Table of lattice parameter a, minimum direct gap and effective electron mass for a set of crystals of space group F-43m that contain oxygen

For 9 crystals of space group F-43m that contain oxygen, the lattice parameter a, minimum direct gap and effective electron mass have been calculated with PBEsol, using VASP. The results are collected in the table below. Whether every one of these crystals can be prepared is not shown by calculations of this kind, and some exist only on paper.

| crystal | a (Å) | minimum direct gap (eV) | electron mass (mₑ) |
|---|---|---|---|
| MgSc4CdO8 | 8.86 | 3.5 | 0.43 |
| Mg4TeO7 | 8.60 | 0.7 | 0.29 |
| NaLaCo4O8 | 8.43 | 1.0 | 1.18 |
| CsCaHfNbO6 | 8.16 | 2.4 | 0.50 |
| KBaNbSnO6 | 8.12 | 3.2 | 0.37 |
| HfTiSnPbO6 | 8.01 | 2.0 | 0.25 |
| SrCaHfTiO6 | 7.95 | 2.5 | 0.59 |
| BaLiTiNbO6 | 7.89 | 1.7 | 0.47 |
| CaTaSbO6 | 7.83 | 3.2 | 0.37 |

The values of lattice parameter a are bounded by those of MgSc4CdO8 and CaTaSbO6, at 8.86 Å and 7.83 Å respectively. A comparison of minimum direct gap and lattice parameter a across the table reveals no clear trend. The 3 crystals that contain titanium have a mean lattice parameter a of 7.95 Å, compared with 8.33 Å for the others.